### Results for crystals that contain aluminium: density of states near the Fermi level and Fermi velocity

Calculations with MS2 in GPAW gave the density of states near the Fermi level and Fermi velocity of the 10 crystals that contain aluminium shown below. Relaxation of the structures was done separately, with PBEsol, before the present calculations. The mean atomic mass is not a computed result. It follows from the chemical formula.

| crystal | structure | mean atomic mass (u) | DOS within 0.2 eV of the Fermi level (states/eV per atom) | mean Fermi velocity (×10⁵ m/s) |
|---|---|---|---|---|
| Sc3Al | Cu3Au type | 40.46 | 1.35 | 2.5 |
| TiAlNi2 | Heusler | 48.06 | 0.80 | 3.2 |
| AlNi2Ag | Heusler | 63.06 | 0.59 | 5.0 |
| Al2NiCu | Imm2 | 44.05 | 0.38 | 6.6 |
| AlAs | rock salt | 50.95 | 0.38 | 7.2 |
| AlGaNi2 | Heusler | 53.52 | 0.42 | 7.2 |
| ScAlAu2 | Heusler | 116.47 | 0.43 | 7.3 |
| AlAg | NiAs type | 67.43 | 0.31 | 8.9 |
| AlCuAg | P3m1 | 66.13 | 0.30 | 9.3 |
| AlCuAg | I4mm | 66.13 | 0.22 | 11.1 |

The density of states near the Fermi level and the Fermi velocity broadly move in opposite directions across the table. An exception is ScAlAu2. With a higher density of states near the Fermi level than Al2NiCu (0.43 states/eV per atom and 0.38 states/eV per atom), it has the higher Fermi velocity (7.3 ×10⁵ m/s and 6.6 ×10⁵ m/s). Sc3Al shows the highest density of states near the Fermi level of the set, 1.35 states/eV per atom, and AlCuAg (I4mm) the lowest, 0.22 states/eV per atom. Dividing the table by whether the crystals contain copper gives 3 crystals with a mean density of states near the Fermi level of 0.30 states/eV per atom and a remainder with a mean of 0.61 states/eV per atom.